The change in volume per atom and distance to the site's neighbours of 13 bismuth-doped crystals are shown below. They were computed with the chgnet package at the CHGNet 0.3.0 level.

| crystal | crystal structure | defect | change in volume (%) | mean distance to neighbours (Å) |
|---|---|---|---|---|
| AgInTe2 | I-42d | Bi-doped, cell of 32 atoms | −1.27 | 2.8341 |
| CdPbSe2 | P6_3mc | Bi-doped, cell of 32 atoms | −0.93 | 2.8115 |
| ZnInAsTe | R3m | Bi-doped, cell of 28 atoms | 0.29 | 2.7919 |
| Si9Sn | I-4m2 | Bi-doped, cell of 50 atoms | 0.70 | 2.7483 |
| SiGeSn | P3m1 | Bi-doped, cell of 24 atoms | 0.73 | 2.7463 |
| Ti3NbAl2N2 | P3m1 | Bi-doped, cell of 32 atoms | 3.72 | 2.6739 |
| Ba3Ti2TaO9 | Cmmm | Bi-doped, cell of 30 atoms | 7.71 | 2.3462 |
| PbTiO3 | P2_1/m | Bi-doped, cell of 30 atoms | −1.75 | 2.3310 |
| Hf2CN4 | P-3m1 | Bi-doped, cell of 28 atoms | 3.27 | 2.2995 |
| MgAlInO4 | R3m | Bi-doped, cell of 28 atoms | 5.60 | 2.2860 |
| TiZnO3 | R-3 | Bi-doped, cell of 40 atoms | 3.22 | 2.2706 |
| SiGe5N8 | Pm | Bi-doped, cell of 28 atoms | 5.04 | 2.1631 |
| Si3N4 | P6_3/m | Bi-doped, cell of 28 atoms | 6.19 | 2.1222 |

The table shows a tendency. The larger the change in volume per atom, the smaller the distance to the site's neighbours, in most cases. The tendency does not hold for Bi-doped Si9Sn and Bi-doped PbTiO3. The change in volume per atom of Bi-doped Si9Sn is larger: 0.70 % against −1.75 %. But its distance to the site's neighbours is larger: 2.7483 Å against 2.3310 Å.

Bi-doped Ba3Ti2TaO9 is another exception. Its change in volume per atom of 7.71 % is larger than that of Bi-doped TiZnO3 (3.22 %), yet its distance to the site's neighbours of 2.3462 Å is larger than the 2.2706 Å of Bi-doped TiZnO3. The 4 crystals that contain nitrogen have a mean change in volume per atom of 4.55 %. The others have a mean of 1.59 %.